We calculated the lattice thermal conductivity at 300 K and band gap of 8 crystals of space group P-43m with r2SCAN in the unnamed code and list the results below. The column of mean atomic mass is fixed by the composition and does not depend on the calculations.

<table>
<tr><th>crystal</th><th>lattice thermal conductivity at 300 K (W/(m K))</th><th>band gap (eV)</th><th>mean atomic mass (u)</th></tr>
<tr><td>ZnCd3Te4</td><td>5</td><td>1.266</td><td>114</td></tr>
<tr><td>Cd4Te3S</td><td>4</td><td>1.021</td><td>108</td></tr>
<tr><td>Zn3CdTe4</td><td>8</td><td>1.536</td><td>102</td></tr>
<tr><td>In4SbAs3</td><td>15</td><td>0.000</td><td>101</td></tr>
<tr><td>Cd4TeS3</td><td>6</td><td>1.128</td><td>84</td></tr>
<tr><td>Si5Ge3</td><td>88</td><td>0.698</td><td>45</td></tr>
<tr><td>Si7Ge</td><td>70</td><td>0.589</td><td>34</td></tr>
<tr><td>Si4GeC3</td><td>70</td><td>0.000</td><td>28</td></tr>
</table>

With a mean atomic mass of 102 u, Zn3CdTe4 nearly matches In4SbAs3 at 101 u, yet the band gap differs markedly, 1.536 eV against 0.000 eV. Ordered by mean atomic mass, the crystals fall roughly into the same order of band gap.

One departure from this trend concerns In4SbAs3 and Si5Ge3. Although the mean atomic mass of In4SbAs3 is higher (101 u versus 45 u), its band gap is smaller (0.000 eV versus 0.698 eV). Of the crystals listed, 4 contain tellurium. Their band gap averages 1.238 eV, that of the others 0.322 eV.